**Calculated mean nearest-neighbour distance, band gap and density of crystals of space group R32 that contain oxygen**

The values of mean nearest-neighbour distance, band gap and density in this table are calculated, not measured. They come from WC runs in SIESTA for 7 crystals of space group R32 that contain oxygen. The mean atomic mass is given for reference. It follows from the formula alone. With WC, calculated band gaps usually fall short of measured ones.

```json
[
  {"crystal": "GaAg3O3", "mean atomic mass (u)": 63, "mean nearest-neighbour distance (Å)": 1.96, "band gap (eV)": 0.000, "density (g/cm³)": 7.267},
  {"crystal": "LiCuBi2O6", "mean atomic mass (u)": 58, "mean nearest-neighbour distance (Å)": 1.94, "band gap (eV)": 0.000, "density (g/cm³)": 7.565},
  {"crystal": "LaAl2BiO6", "mean atomic mass (u)": 50, "mean nearest-neighbour distance (Å)": 2.02, "band gap (eV)": 2.634, "density (g/cm³)": 7.611},
  {"crystal": "LaYAl2O6", "mean atomic mass (u)": 38, "mean nearest-neighbour distance (Å)": 1.99, "band gap (eV)": 4.479, "density (g/cm³)": 5.966},
  {"crystal": "CdSiO3", "mean atomic mass (u)": 38, "mean nearest-neighbour distance (Å)": 1.90, "band gap (eV)": 1.615, "density (g/cm³)": 6.068},
  {"crystal": "ZnSiO3", "mean atomic mass (u)": 28, "mean nearest-neighbour distance (Å)": 1.84, "band gap (eV)": 3.317, "density (g/cm³)": 5.247},
  {"crystal": "MgSiO3", "mean atomic mass (u)": 20, "mean nearest-neighbour distance (Å)": 1.85, "band gap (eV)": 4.790, "density (g/cm³)": 3.771}
]
```

- Where the mean atomic mass is higher, the density is mostly higher too.
- GaAg3O3 has a higher mean atomic mass than LaAl2BiO6, at 63 u against 50 u. Yet its density is lower, at 7.267 g/cm³ against 7.611 g/cm³.
- Density is mean atomic mass over volume per atom. For GaAg3O3, the heavier atoms are outweighed by the space they occupy. Its volume per atom is 14.406 Å³, against 10.861 Å³ for LaAl2BiO6. This makes GaAg3O3 the less dense crystal.
- LaAl2BiO6 has the highest density in the table, at 7.611 g/cm³. MgSiO3 has the lowest, at 3.771 g/cm³.